Calculations with PET-MAD-S 1.6 in UPET 0.3.1 provided the mean nearest-neighbour distance and surface energy of 7 films with (111) faces, which are listed in the table below.

```
crystal,crystal structure,film,mean nearest-neighbour distance (Å),surface energy (J/m²)
Nb(111),bcc,6.7 Å,2.7010,2.7
Rh(111),fcc,10.9 Å,2.6519,2.3
Cu3Pt(111),Cu3Au type,10.8 Å,2.5787,1.7
ZnAg3(111),Cu3Au type,9.2 Å,2.8231,0.9
Ag2O(111),Pn-3m,5.6 Å,2.0625,0.7
LiZn(111),Fd-3m,10.7 Å,2.5739,0.7
BaCl2(111),fluorite,12.5 Å,3.1618,0.2
```

Of all entries, Nb(111) shows the highest surface energy and BaCl2(111) the lowest, with values of 2.7 J/m² and 0.2 J/m². Within this set, the mean nearest-neighbour distance does not follow the surface energy in any clear way.